## Density and volume per atom for a set of crystals of space group P6_3/mmc

For 8 crystals of space group P6_3/mmc, I calculated the density and volume per atom with PET-OMat-S in UPET. The results are in the table below. Unlike the other columns, the mean atomic mass is taken from the formula rather than from the calculations.

| crystal | density (g/cm³) | mean atomic mass (u) | volume per atom (Å³) |
|---|---|---|---|
| CaMnN2 | 4.666 | 30.8 | 10.9 |
| GeTe | 4.899 | 100.1 | 33.9 |
| SnTe | 4.949 | 123.2 | 41.3 |
| CuSe | 5.801 | 71.3 | 20.4 |
| MnNiSi | 6.826 | 47.2 | 11.5 |
| Ni3Si | 7.905 | 51.0 | 10.7 |
| Nb2GaCo3 | 8.972 | 72.1 | 13.3 |
| ScOs2 | 13.979 | 141.8 | 16.8 |

Crystals with a larger volume per atom tend, on the whole, to have a higher mean atomic mass as well. For GeTe and ScOs2 the tendency is reversed. The volume per atom is 33.9 Å³ for GeTe and 16.8 Å³ for ScOs2, while the mean atomic mass is 100.1 u and 141.8 u, so that the mean atomic mass of GeTe is lower despite its larger volume per atom. The volume per atom is largest for SnTe and smallest for Ni3Si, at 41.3 Å³ and 10.7 Å³.